Point defects in crystals that contain titanium: maximum shift of a host atom, density of states near the Fermi level and defect formation energy

The table gives calculated values for 13 point defects in crystals that contain titanium. It shows the maximum shift of a host atom, density of states near the Fermi level and defect formation energy. We used LDA in the unnamed plane-wave code for all of them.

| crystal | crystal structure | defect | max. shift of a host atom (Å) | DOS within 0.4 eV of the Fermi level (states/eV per atom) | defect formation energy (eV) |
|---|---|---|---|---|---|
| Ti2NbN3 | C2/m | Ti vacancy (site 1 of 2), cell of 23 atoms | 0.1 | 0.374 | 3.702 |
| TiAg | P4/nmm | C interstitial, cell of 33 atoms | 0.2 | 0.602 | -0.240 |
| TiNi5 | F-43m | Ni-on-Ti antisite, cell of 24 atoms | 0.0 | 1.266 | 1.650 |
| Ti2InN | P6_3/mmc | N vacancy, cell of 31 atoms | 0.0 | 0.598 | 5.495 |
| TiTaAl2 | C2/m | Ti vacancy (next to 8 Al, 2 Ta and 2 Ti), cell of 35 atoms | 0.0 | 0.638 | 2.301 |
| Ti2NbWO8 | Pm | O vacancy (site 3 of 8), cell of 23 atoms | 0.2 | 0.487 | 6.207 |
| Ti2NbVO8 | Cmm2 | O vacancy (site 2 of 4), cell of 23 atoms | 0.4 | 0.473 | 5.281 |
| TiVO4 | Cmmm | V-on-Ti antisite, cell of 24 atoms | 0.1 | 0.487 | 1.912 |
| Ti4VCrC4 | C2/m | Ti vacancy (site 1 of 2), cell of 29 atoms | 0.1 | 0.553 | 4.458 |
| Ti2InAg | P4mm | In-on-Ti antisite (next to 2 Ag, 4 In and 8 Ti), cell of 32 atoms | 0.1 | 0.885 | 0.107 |
| TiIrO4 | Cmmm | Ir vacancy, cell of 23 atoms | 0.3 | 0.496 | 3.766 |
| TiTaNbC3 | Cm | Nb vacancy, +0.75% biaxial strain in the (10-10) plane, cell of 23 atoms | 0.1 | 0.254 | 6.129 |
| Sr2TiNbO6 | P4/mmm | O vacancy (next to 1 Nb and 1 Ti), cell of 29 atoms | 0.2 | 0.299 | 6.740 |

In the table, the defect formation energy ranges from -0.240 eV for the C interstitial in TiAg to 6.740 eV for the O vacancy in Sr2TiNbO6. So the O vacancy in Sr2TiNbO6 has the highest defect formation energy and the C interstitial in TiAg the lowest defect formation energy. The density of states near the Fermi level and the defect formation energy tend to move in opposite directions. A crystal with a higher density of states near the Fermi level usually has a lower defect formation energy. An exception is the N vacancy in Ti2InN. Its density of states near the Fermi level is higher than that of the Ti vacancy in Ti2NbN3, at 0.598 states/eV per atom against 0.374 states/eV per atom. Its defect formation energy is higher, though, at 5.495 eV against 3.702 eV. The Ti vacancy in Ti4VCrC4 and the V-on-Ti antisite in TiVO4 are also an exception. The Ti vacancy in Ti4VCrC4 has the higher density of states near the Fermi level (0.553 states/eV per atom against 0.487 states/eV per atom), but its defect formation energy is higher (4.458 eV against 1.912 eV). We split the table into two groups. The 5 crystals that contain niobium have a mean defect formation energy of 5.612 eV. The others average 2.431 eV.